**Computed values: density and volume per atom of crystals of space group P-4m2**

Calculations with LAK in VASP gave the density and volume per atom of 9 crystals of space group P-4m2. These values are collected in the table. Mean atomic mass depends only on the formula. It is not a result of the calculations.

| crystal | mean atomic mass (u) | density (g/cm³) | volume per atom (Å³) |
|---|---|---|---|
| HfSnO4 | 60.20 | 8.7 | 11.47 |
| GePbC2 | 75.96 | 8.1 | 15.64 |
| TaSiC2 | 58.26 | 7.7 | 12.55 |
| GaIn3N4 | 58.78 | 6.5 | 15.01 |
| Ba3Ca3GaBiO2 | 84.29 | 4.9 | 28.29 |
| MgCdTe2 | 97.98 | 4.5 | 36.06 |
| Si3Sn | 50.74 | 3.5 | 24.05 |
| Na2MgSe2 | 45.65 | 2.7 | 27.83 |
| Si7Ge | 33.65 | 2.7 | 20.79 |

In most pairs of crystals, the one with the larger volume per atom has the lower density. Check Ba3Ca3GaBiO2 and Si7Ge for yourself. Ba3Ca3GaBiO2 has the larger volume per atom (28.29 Å³, against 20.79 Å³ for Si7Ge), yet its density (4.9 g/cm³) is higher than that of Si7Ge (2.7 g/cm³). Density is mean atomic mass divided by volume per atom. Ba3Ca3GaBiO2 has the larger volume per atom. Its mean atomic mass is also higher, 84.29 u against 33.65 u for Si7Ge. The mass difference is large enough to make Ba3Ca3GaBiO2 the denser crystal.